Fermi velocities of crystals of three elements, calculated values

The following table gives Fermi velocities for 7 crystals of three elements. The values were obtained from LDA calculations performed with SIESTA 5.4.2. The geometries were not optimised in these runs but taken from relaxations performed with PBEsol. Mean atomic mass is included as a quantity fixed by the formula, independent of the calculations.

| crystal | mean Fermi velocity (×10⁵ m/s) | mean atomic mass (u) |
|---|---|---|
| TiFe2Sn (Heusler) | 1.63 | 69.57 |
| Ni2BrN (P-4m2) | 2.43 | 52.82 |
| Ti2SiGe (P-6m2) | 2.98 | 49.11 |
| HfTaN2 (P-6m2) | 5.02 | 96.86 |
| CoPtO2 (R-3m) | 5.42 | 71.50 |
| LiAg2Bi (Heusler) | 7.78 | 107.92 |
| HfTaC2 (R-3m) | 7.96 | 95.87 |

The table shows a tendency for mean atomic mass and Fermi velocity to increase together: where the mean atomic mass is higher, the Fermi velocity is mostly higher. The tendency does not hold for TiFe2Sn and Ti2SiGe. Although TiFe2Sn has a higher mean atomic mass (69.57 u, against 49.11 u for Ti2SiGe), its Fermi velocity of 1.63 ×10⁵ m/s is lower than the 2.98 ×10⁵ m/s of Ti2SiGe.

The highest Fermi velocity in the table belongs to HfTaC2 (7.96 ×10⁵ m/s). The lowest belongs to TiFe2Sn (1.63 ×10⁵ m/s). HfTaN2 and HfTaC2 have nearly the same mean atomic mass (96.86 u and 95.87 u) but clearly different values of Fermi velocity (5.02 ×10⁵ m/s and 7.96 ×10⁵ m/s).